**Summary of density, electron mean free path at 300 K, c-axis phonon-limited resistivity at 300 K and electron–phonon coupling constant in crystals that contain titanium**

This table covers 9 crystals that contain titanium. Their density, electron mean free path at 300 K, c-axis phonon-limited resistivity at 300 K and electron–phonon coupling constant were calculated in the unnamed plane-wave code at the r2SCAN level.

| crystal | density (g/cm³) | electron mean free path at 300 K (nm) | c-axis phonon-limited resistivity at 300 K (μΩ cm) | electron–phonon coupling λ |
|---|---|---|---|---|
| TiAl (WC type) | 3.76 | 2 | 68.5 | 1.0 |
| TiCu2 (P6/mmm) | 7.46 | 4 | 16.3 | 0.5 |
| HfTi2N3 (P-3m1) | 8.55 | 4 | 23.4 | 0.8 |
| TiNb2N3 (P-6m2) | 7.28 | 6 | 194.9 | 0.5 |
| TiTa2AlC2 (P6_3/mmc) | 9.88 | 10 | 51.6 | 0.3 |
| ScTiN2 (P4/nmm) | 4.84 | 3 | 185.1 | 0.8 |
| TiTaC2 (R-3m) | 9.86 | 6 | 15.4 | 0.5 |
| Ti3TaAl2N2 (P3m1) | 6.37 | 7 | 67.8 | 0.3 |
| HfTi2CN2 (P3m1) | 8.30 | 4 | 25.9 | 0.7 |

On the whole, entries whose density is higher show a lower c-axis phonon-limited resistivity at 300 K. TiTa2AlC2 runs against this trend: its density is higher than that of TiCu2 (9.88 g/cm³ against 7.46 g/cm³), yet its c-axis phonon-limited resistivity at 300 K, at 51.6 μΩ cm, is higher than the 16.3 μΩ cm of TiCu2. Of all entries, TiTa2AlC2 has the highest density, at 9.88 g/cm³, and TiAl the lowest, at 3.76 g/cm³.